Listed are 8 crystals of space group P4/mmm with their formation energy and mean nearest-neighbour distance, as calculated with LDA in VASP. Unlike the other columns, the mean atomic mass comes from the formula alone.

| crystal | formation energy (eV/atom) | mean nearest-neighbour distance (Å) | mean atomic mass (u) |
|---|---|---|---|
| NiRu7 | 0.5148 | 2.5609 | 95.8 |
| Al5Sb4As | 0.1517 | 2.9553 | 69.7 |
| TiCu | −0.0698 | 2.6193 | 55.7 |
| Cu3Pt | −0.0761 | 2.4668 | 96.4 |
| TiTaSi2 | −0.3742 | 2.6943 | 71.2 |
| Li5TiAs2N | −0.8370 | 2.1695 | 27.4 |
| Sr2NbPbO6 | −2.6404 | 2.1898 | 57.1 |
| Ba2ScNbO6 | −3.4621 | 2.1572 | 50.9 |

Crystals with a larger mean nearest-neighbour distance mostly have a higher formation energy. Against this tendency, TiTaSi2 has a larger mean nearest-neighbour distance than NiRu7 (2.6943 Å against 2.5609 Å) and still a lower formation energy (−0.3742 eV/atom against 0.5148 eV/atom). The formation energy ranges from −3.4621 eV/atom for Ba2ScNbO6 to 0.5148 eV/atom for NiRu7.